## Table of maximum zone-centre phonon frequency without LO shift, net spin moment per atom and minimum optical phonon frequency for crystals of two elements

We list 6 crystals of two elements in the table below. Each row shows the maximum zone-centre phonon frequency without LO shift, net spin moment per atom and minimum optical phonon frequency of one crystal. These values were computed with optB88-vdW in SIESTA.

| crystal | max. phonon at Γ, no LO shift (cm⁻¹) | net moment per atom (μB) | min. optical phonon at Γ (cm⁻¹) |
|---|---|---|---|
| CrPt3 (Cu3Au type) | 190.26 | 0.7 | 115.3 |
| CrS2 (P-3m1) | 330.24 | 0.7 | 185.7 |
| CrSe2 (P-3m1) | 242.30 | 0.7 | 137.7 |
| CrTe2 (P-3m1) | 218.42 | 0.8 | 104.7 |
| FePt3 (Cu3Au type) | 175.91 | 1.0 | 97.8 |
| MnAu2 (I4/mmm) | 183.61 | 1.4 | 107.3 |

As a rule, a larger net spin moment per atom goes with a lower maximum zone-centre phonon frequency without LO shift in this table. CrTe2 and CrPt3 form an exception. CrTe2 has the larger net spin moment per atom of the two, with 0.8 μB against 0.7 μB. Its maximum zone-centre phonon frequency without LO shift, however, is higher, with 218.42 cm⁻¹ against 190.26 cm⁻¹.